### Table of degree of spin polarisation near the Fermi level, net spin moment per atom and density of states near the Fermi level for crystals that contain germanium

For 7 crystals that contain germanium, I calculated the degree of spin polarisation near the Fermi level, net spin moment per atom and density of states near the Fermi level with PBE in FLEUR MaX-R8.1, and the results are in the table below. These calculations start from structures that had already been relaxed with LDA.

| crystal | degree of spin polarisation (%) | net moment per atom (μB) | DOS within 0.2 eV of the Fermi level (states/eV per atom) |
|---|---|---|---|
| MnCrGe2 (Heusler) | 47 | 0.68 | 0.558 |
| Mn2Al2GePb (P4mm) | 65 | 0.55 | 0.598 |
| Mn6ZnGeC2 (P4/mmm) | 38 | 0.77 | 0.721 |
| Fe2Pd4SiGe (P4/mmm) | 63 | 0.73 | 0.933 |
| Fe2Ni4SiGe (P4/mmm) | 55 | 0.73 | 1.084 |
| SmAlGe (I4_1md) | 90 | 1.94 | 3.666 |
| PrAlGe (I4_1md) | 92 | 0.75 | 4.082 |

On the whole, the degree of spin polarisation near the Fermi level rises with the density of states near the Fermi level in this table. Against this, Fe2Ni4SiGe has a higher density of states near the Fermi level than Mn2Al2GePb (1.084 states/eV per atom against 0.598 states/eV per atom), while its degree of spin polarisation near the Fermi level is lower: 55 % against 65 %. PrAlGe has the highest degree of spin polarisation near the Fermi level in the table, at 92 %, and Mn6ZnGeC2 the lowest, at 38 %.